The table lists electron affinity, ionisation energy and band gap for 7 films with (11-20) faces, all calculated with r2SCAN+rVV10 in VASP. These calculations use geometries relaxed earlier with PBEsol.

```
crystal,crystal structure,film,electron affinity (eV),ionisation energy (eV),band gap (eV)
AlGaInAs3(11-20),P3m1,6.2 Å,4.788,5.3,0.55
Ga2AsN(11-20),–,"7 Å, As at the surface",4.339,5.2,0.82
GeSnTeSe(11-20),R3m,8.3 Å,4.050,4.8,0.73
Ge3Sn(11-20),R3m,"8.3 Å, H-capped",3.585,4.6,1.03
Al2CO(11-20),P-6m2,5.2 Å,2.901,5.0,2.12
GaBiO3(11-20),R3c,5.5 Å,2.584,5.4,2.79
AlBN2(11-20),P3m1,7.1 Å,2.313,5.2,2.85
```

In crystals whose band gap is larger, the electron affinity is mostly smaller. The trend fails for Ga2AsN(11-20) and GeSnTeSe(11-20). Although the band gap of Ga2AsN(11-20) is larger (0.82 eV, against 0.73 eV), its electron affinity is larger, at 4.339 eV against 4.050 eV. The largest band gap in the table is that of AlBN2(11-20) (2.85 eV), the smallest that of AlGaInAs3(11-20) (0.55 eV).